Values of band gaps calculated for crystals that contain oxygen

Listed below are the band gaps of 11 crystals that contain oxygen, as calculated with PW91 using SIESTA. Structural relaxation was carried out with PBE before the calculations reported here. The mean atomic mass is given for reference and is derived from the chemical formula alone.

| crystal | band gap (eV) | mean atomic mass (u) |
|---|---|---|
| Sc4Ti3O12 (R-3) | 2.638 | 27 |
| AlCuO2 (P3m1) | 0.000 | 31 |
| Sc2AlInO6 (R3) | 3.590 | 33 |
| HfTiV2O8 (P2) | 0.000 | 38 |
| Sc2AlBiO6 (R3) | 2.587 | 42 |
| ZrHfNb2O8 (P2/m) | 0.000 | 49 |
| Ba2TiNbO6 (P4/mmm) | 0.000 | 51 |
| ZnWO4 (P2/c) | 2.789 | 52 |
| Hf3GeO8 (P2/m) | 2.215 | 61 |
| VWCO (R3m) | 0.000 | 66 |
| HfO2 (fluorite) | 3.794 | 70 |

When the crystals are compared by mean atomic mass, no consistent trend in the band gap is observed. A mean band gap of 2.938 eV is obtained for the 3 crystals that contain scandium, compared with 1.100 eV for the rest.